## Calculated values of distance to the site's neighbours and change in volume per atom for antimony-doped crystals

This table collects our PBEsol results for the distance to the site's neighbours and change in volume per atom of 11 antimony-doped crystals. We run all calculations in the unnamed plane-wave code.

```
crystal,crystal structure,defect,mean distance to neighbours (Å),change in volume (%)
SrCuSeF,P4/nmm,"Sb-doped, cell of 32 atoms",2.552,1.995
PbTiO3,P4mm,"Sb-doped, +2% biaxial strain in the (001) plane, cell of 40 atoms",1.995,-0.377
Mn3Sn,P6_3/mmc,"Sb-doped, cell of 24 atoms",2.693,-0.207
Rh3Pb2S2,R-3m,"Sb-doped, cell of 28 atoms",2.703,-0.479
FeSi,CsCl type,"Sb-doped, cell of 32 atoms",2.454,3.200
In4CuAg3Te8,P-4,"Sb-doped, cell of 32 atoms",2.692,-0.305
ZnS,P6_3mc,"Sb-doped, cell of 48 atoms",2.530,1.576
Al6Ge5,R-3c,"Sb-doped, cell of 66 atoms",2.791,0.745
Si3Sn,R3m,"Sb-doped, cell of 32 atoms",2.681,1.723
Si3Ge11,Cm,"Sb-doped, cell of 28 atoms",2.643,2.835
ZnCdTe2,Cm,"Sb-doped, cell of 32 atoms",3.037,2.221
```

Sorting by distance to the site's neighbours leaves the change in volume per atom without a clear pattern. A close match in distance to the site's neighbours (2.692 Å for Sb-doped In4CuAg3Te8, 2.681 Å for Sb-doped Si3Sn) does not carry over to the change in volume per atom, which is -0.305 % for Sb-doped In4CuAg3Te8 and 1.723 % for Sb-doped Si3Sn. Sb-doped ZnCdTe2 has the largest distance to the site's neighbours in the table, 3.037 Å, and Sb-doped PbTiO3 has the smallest distance to the site's neighbours, 1.995 Å.